Computed shear modulus and transverse speed of sound in crystals of three elements

Using LAMMPS 22 Jul 2025 with EAM, I calculated the shear modulus and transverse speed of sound of 9 crystals of three elements, as listed below. I took the mean atomic mass directly from the formula, as it did not come out of the calculations.

\begin{tabular}{lrrr}
\hline
crystal & shear modulus (GPa) & transverse speed of sound (km/s) & mean atomic mass (u) \\
\hline
CoNiCu (I4mm) & 70.78 & 2.82 & 60 \\
CoNiPd2 (P3m1) & 52.63 & 2.25 & 83 \\
Fe3Co3Ni2 (P2/m) & 51.26 & 2.45 & 58 \\
Ta5Pt2W (P-4m2) & 63.97 & 1.92 & 185 \\
Cu3AgPt2 (Amm2) & 45.94 & 1.79 & 115 \\
Pd5Pt3Mo4 (C2) & 30.02 & 1.50 & 125 \\
Fe4Co3Ni (Im-3m) & 61.40 & 2.71 & 57 \\
Fe2Ni9Pt (P4/mmm) & 70.76 & 2.61 & 70 \\
Fe2CoNi5 (Pmmm) & 66.79 & 2.78 & 58 \\
\hline
\end{tabular}

Crystals with a higher transverse speed of sound mostly had a higher shear modulus as well. One exception was Fe3Co3Ni2: its transverse speed of sound was higher than that of Ta5Pt2W (2.45 km/s against 1.92 km/s), yet its shear modulus was lower (51.26 GPa against 63.97 GPa). Taking only the 6 crystals that contain nickel, I got a mean transverse speed of sound of 2.60 km/s. The others gave a mean of 1.74 km/s.